This table gathers calculated values of the density of states near the Fermi level, formation energy, net spin moment per atom and degree of spin polarisation near the Fermi level for 11 crystals of three elements. All of them come from PBE calculations run in SIESTA 5.4.2.

```
crystal    structure  DOS within 0.2 eV of the Fermi level (states/eV per atom)  formation energy (eV/atom)  net moment per atom (μB)  degree of spin polarisation (%)
Co3Ni2Ru        P3m1                                                      1.141                       0.079                     0.948                             44.6
CoPd3Ge2        Amm2                                                      0.966                      −0.082                     0.303                             53.7
Fe2Co3Ni3       Pmmm                                                      0.848                      −0.056                     1.527                             64.1
Nb4VN5          C2/m                                                      0.554                      −1.204                     0.081                             18.1
Zr2Co3Os        R-3m                                                      1.149                      −0.344                     0.192                             11.0
Co3Ni4Cu3       P4mm                                                      0.998                       0.043                     0.676                             55.9
Nb4CrN5         C2/m                                                      0.499                      −1.094                     0.242                             11.1
FeCoPd          P3m1                                                      1.146                       0.073                     1.626                             73.8
ZnFe2Co       P4/mmm                                                      0.547                      −0.032                     1.673                             63.1
Co3Ir2Ru        P3m1                                                      1.047                       0.081                     0.822                              9.9
MnAl3Ni4       Im-3m                                                      0.564                      −0.542                     0.516                             22.5
```

The two properties tend to move together: where the net spin moment per atom is larger, the formation energy is usually higher too. A counterexample appears with ZnFe2Co and Co3Ir2Ru: with 1.673 μB against 0.822 μB, ZnFe2Co has the larger net spin moment per atom, and still its formation energy is lower, at −0.032 eV/atom compared with 0.081 eV/atom.